Current results on ionisation energy, band gap and electron affinity for sheets that contain sulfur

I have now computed ionisation energy, band gap and electron affinity for 8 sheets that contain sulfur with PBE+rVV10L, running VASP 6.6.1, and the results are collected in the following table. Before these calculations, the structures had been relaxed with PBE+D3(BJ).

| crystal | form | ionisation energy (eV) | band gap (eV) | electron affinity (eV) |
|---|---|---|---|---|
| HfSeS | 2 layers | 5.720 | 0.6 | 5.094 |
| ZrHf2S6 | 2 layers | 6.355 | 1.1 | 5.298 |
| PtSeS | 3 layers | 5.018 | 0.2 | 4.804 |
| BiSbS3 | 2 layers | 5.776 | 0.8 | 4.985 |
| WS3 | 2 layers | 5.834 | 1.1 | 4.758 |
| ZrHfS4 | 2 layers | 6.357 | 1.0 | 5.335 |
| GaS | 3 layers | 5.852 | 1.9 | 3.999 |
| Hf2Se3S | 3 layers | 5.568 | 0.4 | 5.147 |

The band gap ranges from 0.2 eV for PtSeS to 1.9 eV for GaS. Broadly, a crystal with a higher ionisation energy also has a larger band gap in these results.

The trend does not hold for ZrHfS4 and GaS. Although the ionisation energy of ZrHfS4 is higher (6.357 eV compared with 5.852 eV), its band gap of 1.0 eV is smaller than the 1.9 eV of GaS. I compared WS3 and GaS, whose ionisation energy is almost the same at 5.834 eV and 5.852 eV. Their band gap, however, is clearly different, 1.1 eV for the first and 1.9 eV for the second.